Table of crystals of space group Amm2 that contain cobalt with maximum atomic spin moments

The numbers below are calculated, not measured: maximum atomic spin moments for 8 crystals of space group Amm2 that contain cobalt, obtained with LAK in VASP. Before these calculations, the structures had been relaxed with a different method, PBEsol. The mean atomic mass isn't a calculated result. It follows directly from the chemical formula.

```json
[
  {"crystal": "MnFe3Co2Pt2", "mean atomic mass (u)": 91, "max. spin moment of an atom (μB)": 3.7},
  {"crystal": "MnFe3CoNiPt2", "mean atomic mass (u)": 91, "max. spin moment of an atom (μB)": 3.8},
  {"crystal": "Co4NiPd3", "mean atomic mass (u)": 77, "max. spin moment of an atom (μB)": 2.1},
  {"crystal": "Fe2CoNi2Pd3", "mean atomic mass (u)": 76, "max. spin moment of an atom (μB)": 3.3},
  {"crystal": "Fe4Co2NiPt", "mean atomic mass (u)": 74, "max. spin moment of an atom (μB)": 3.1},
  {"crystal": "Fe3Co5", "mean atomic mass (u)": 58, "max. spin moment of an atom (μB)": 2.9},
  {"crystal": "Co4Si3Ge", "mean atomic mass (u)": 49, "max. spin moment of an atom (μB)": 0.8},
  {"crystal": "Co2Ni2Si3Ge", "mean atomic mass (u)": 49, "max. spin moment of an atom (μB)": 1.0}
]
```

In this set, MnFe3CoNiPt2 has the largest maximum atomic spin moment, 3.8 μB, and Co4Si3Ge the smallest, 0.8 μB. On the whole, maximum atomic spin moment and mean atomic mass rise together here. Where the maximum atomic spin moment is larger, the mean atomic mass is usually higher as well. For Fe4Co2NiPt and Co4NiPd3, the maximum atomic spin moment is 3.1 μB and 2.1 μB, and the mean atomic mass is 74 u and 77 u. Here the crystal with the larger maximum atomic spin moment has the lower mean atomic mass, against the tendency.